### How crystals that contain carbon compare in bulk modulus, volume per atom and estimated Vickers hardness

For 6 crystals that contain carbon, we calculated the bulk modulus, volume per atom and estimated Vickers hardness. The calculations used PBEsol and were carried out in VASP.

| crystal | structure | bulk modulus (GPa) | volume per atom (Å³) | estimated Vickers hardness (GPa) |
|---|---|---|---|---|
| Ge2C | I4_1/amd | 118.3 | 15.1 | 7.9 |
| Si3C | Imm2 | 131.6 | 14.7 | 11.0 |
| Si3C | Cmcm | 121.1 | 14.7 | 8.5 |
| Si4SnC5 | R3m | 197.8 | 11.4 | 22.8 |
| Si7GeC8 | F-43m | 216.8 | 10.5 | 27.4 |
| Si5CN8 | F-43m | 314.4 | 7.7 | 33.1 |

Sorting the crystals by bulk modulus puts them in exactly the same order as sorting them by estimated Vickers hardness. There is no exception. At the top of the bulk modulus scale sits Si5CN8, with 314.4 GPa. At the bottom sits Ge2C, with 118.3 GPa.